Calculations with PBE+D3(BJ) in VASP give the mean nearest-neighbour distance, electron affinity and ionisation energy of the 16 sheets that contain selenium listed here.

```
crystal                               form  mean nearest-neighbour distance (Å)  electron affinity (eV)  ionisation energy (eV)
TeSeO6                        single layer                               1.8616                    6.73                     9.1
TiSeS                             3 layers                               2.4691                    5.79                     6.1
TiSe2              turned 180°, Se over Ti                               2.5449                    5.65                     5.9
HfSe2        turned 180°, Se over a hollow                               2.6873                    5.53                     6.0
Zr2Se3S                       single layer                               2.6216                    5.27                     5.6
Hf3TiSe7S                         2 layers                               2.5515                    5.23                     5.5
ZrHfSeS3                      single layer                               2.5631                    5.18                     6.0
Bi4Se5S                           2 layers                               2.8857                    5.08                     5.6
Y2Se3                             2 layers                               2.7927                    4.71                     6.5
BiSb3Te2Se4                   single layer                               2.8478                    4.64                     5.5
Pt4SnSe10                         2 layers                               2.5306                    4.63                     5.0
Bi4Te4SeS                     single layer                               3.0278                    4.44                     5.4
Pt3Se4S2                      single layer                               2.4540                    4.34                     5.9
HgSnSe2                       single layer                               2.6336                    4.26                     5.6
SnSe                          single layer                               2.8645                    3.50                     4.4
WSe2                          single layer                               2.5390                    3.42                     5.1
```

- There is a tendency for a higher ionisation energy to go with a larger electron affinity.
- One counterexample is Pt3Se4S2, whose ionisation energy of 5.9 eV is higher than that of Hf3TiSe7S (5.5 eV), although its electron affinity, 4.34 eV, is smaller than the 5.23 eV of Hf3TiSe7S.
- The same holds for Y2Se3 and TiSe2: although Y2Se3 has a higher ionisation energy, 6.5 eV compared with 5.9 eV, its electron affinity (4.71 eV) is smaller than that of TiSe2 (5.65 eV).
- The 3 crystals that contain tin have a mean electron affinity of 4.13 eV, compared with 5.08 eV for the others.
- The largest electron affinity in the table belongs to TeSeO6 (6.73 eV), the smallest to WSe2 (3.42 eV).